The table lists the effective hole mass and minimum direct gap of 14 crystals of four elements, calculated with AM05 in SIESTA 5.4.2. The structures used here come from an earlier relaxation with PBE. Of the listed quantities, the mean atomic mass is the one that does not depend on the calculations, since the formula determines it.

| crystal | structure | mean atomic mass (u) | hole mass (mₑ) | minimum direct gap (eV) |
|---|---|---|---|---|
| Ba2NbInO6 | Amm2 | 58 | 0.7 | 2.740 |
| NbInSn2O6 | Amm2 | 54 | 0.6 | 2.130 |
| NaLiTa2O6 | R3 | 49 | 2.6 | 3.213 |
| ZrSnPb2O6 | P4/mmm | 72 | 1.7 | 2.232 |
| NbInGe2O6 | Amm2 | 45 | 1.0 | 2.646 |
| YSc2InN4 | Pmm2 | 44 | 0.4 | 0.890 |
| ZrHfGe2O8 | C2/m | 45 | 1.7 | 1.176 |
| GaHgTeSe | C2 | 119 | 0.6 | 1.246 |
| Li3LaSeC | P3m1 | 42 | 1.1 | 1.752 |
| Ge3SnTe3Se | Cm | 100 | 0.3 | 0.568 |
| LaAl2BiO6 | R32 | 50 | 1.9 | 2.658 |
| Zn4HgTeSe4 | Imm2 | 91 | 0.2 | 0.503 |
| LaScAl2O6 | R32 | 33 | 1.0 | 3.816 |
| BeCd2HgTe4 | Pm | 118 | 0.2 | 0.674 |

A mean effective hole mass of 0.3 mₑ is found for the 4 crystals that contain tellurium, against 1.3 mₑ for the remaining ones. The minimum direct gap mostly follows the effective hole mass: crystals with a larger effective hole mass generally show a larger minimum direct gap. Compare ZrHfGe2O8 with Ba2NbInO6: the effective hole mass is larger for ZrHfGe2O8 (1.7 mₑ) than for Ba2NbInO6 (0.7 mₑ), while the minimum direct gap of ZrHfGe2O8 (1.176 eV) is smaller than that of Ba2NbInO6 (2.740 eV). This is an exception to the tendency. Likewise, the tendency does not hold for ZrSnPb2O6 and LaScAl2O6. ZrSnPb2O6 has the larger effective hole mass of the two (1.7 mₑ, while LaScAl2O6 has 1.0 mₑ), and yet its minimum direct gap (2.232 eV) is smaller than that of LaScAl2O6 (3.816 eV).